For 7 crystals of space group P-1, the formation energy and band gap were calculated with PBEsol using Quantum ESPRESSO, and the results are given below. Mean atomic masses were taken from the formulas and did not come from the calculations.

| crystal | mean atomic mass (u) | formation energy (eV/atom) | band gap (eV) |
|---|---|---|---|
| Si2GeSnO8 | 31 | -2.207 | 2.48 |
| Li4V2WMoO8 | 34 | -2.094 | 0.00 |
| TiGeSn2O8 | 40 | -2.035 | 1.82 |
| Na2ZnSnO4 | 37 | -1.685 | 1.90 |
| Sn3TeSeS2 | 90 | -0.353 | 0.00 |
| Zn2NiCuS8 | 42 | -0.348 | 0.00 |
| ReSb4 | 135 | 0.216 | 0.00 |

ReSb4 had the highest formation energy in the table (0.216 eV/atom), and Si2GeSnO8 had the lowest formation energy (-2.207 eV/atom). Crystals with a higher mean atomic mass mostly had a higher formation energy as well. TiGeSn2O8 was an exception when compared with Na2ZnSnO4. Its mean atomic mass was higher, 40 u against 37 u, and yet its formation energy was lower, -2.035 eV/atom against -1.685 eV/atom.